Below are 15 crystals of space group P-4m2 that contain tin. Their Young's modulus and longitudinal speed of sound were calculated with PBEsol. The program was VASP 6.6.1. These calculations do not settle whether each crystal can be made. Several may exist only on paper.

| crystal | Young's modulus (GPa) | longitudinal speed of sound (km/s) |
|---|---|---|
| Si11Sn | 138.42 | 7.60 |
| Si7Sn | 132.51 | 7.17 |
| TiSnC2 | 142.33 | 6.33 |
| Si3Sn | 115.72 | 6.16 |
| Si7Ge8Sn | 128.88 | 5.91 |
| Si5Sn3 | 102.73 | 5.46 |
| HfTiNi2Sn2 | 197.66 | 5.16 |
| ZrHfNi2Sn2 | 204.92 | 5.14 |
| Hf2Ni2GeSn | 218.06 | 4.97 |
| SiGe2Sn | 100.35 | 4.88 |
| SiGeSn2 | 85.11 | 4.48 |
| ZnSnAs2 | 80.46 | 4.32 |
| SiGeSn6 | 65.51 | 3.90 |
| SiSn2Pb | 53.53 | 3.43 |
| GeSnPb2 | 42.10 | 2.86 |

Hf2Ni2GeSn has the highest Young's modulus, with 218.06 GPa. GeSnPb2 has the lowest, with 42.10 GPa. As a rule, a higher longitudinal speed of sound goes with a higher Young's modulus in this table.

Compare Si7Sn with Hf2Ni2GeSn. Si7Sn has a longitudinal speed of sound of 7.17 km/s, Hf2Ni2GeSn one of 4.97 km/s. Still, Si7Sn has a lower Young's modulus, with 132.51 GPa against 218.06 GPa. Compare Si3Sn with ZrHfNi2Sn2. The longitudinal speed of sound is 6.16 km/s for Si3Sn and 5.14 km/s for ZrHfNi2Sn2. Si3Sn thus has the higher longitudinal speed of sound. Its Young's modulus is nevertheless lower, with 115.72 GPa versus 204.92 GPa. This is another exception.